The following table gives band gap and effective hole mass for 10 crystals of space group Cm that contain sulfur. The values were obtained from LDA calculations performed with GPAW. The geometries were not optimised in these runs but taken from relaxations performed with PBE+D3(BJ).

| crystal | band gap (eV) | hole mass (mₑ) |
|---|---|---|
| Sn3Se4S2 | 0.43 | 0.6 |
| ZrHf2Se3S3 | 0.30 | 0.2 |
| AlGaIn4Se3S3 | 1.21 | 0.4 |
| Mo2TeSeS2 | 0.46 | 0.9 |
| Mo4Te3S5 | 0.50 | 1.1 |
| Sn3Se2S4 | 0.71 | 1.1 |
| W2MoSe2S4 | 0.75 | 0.7 |
| As4Se3S3 | 0.74 | 0.3 |
| WMo4S10 | 0.74 | 0.7 |
| Mo4SeS7 | 0.69 | 0.7 |

The largest band gap in the table belongs to AlGaIn4Se3S3 (1.21 eV). The smallest belongs to ZrHf2Se3S3 (0.30 eV). For these crystals, effective hole mass and band gap vary largely independently of one another. With LDA, calculated band gaps tend to fall below those obtained by measurement.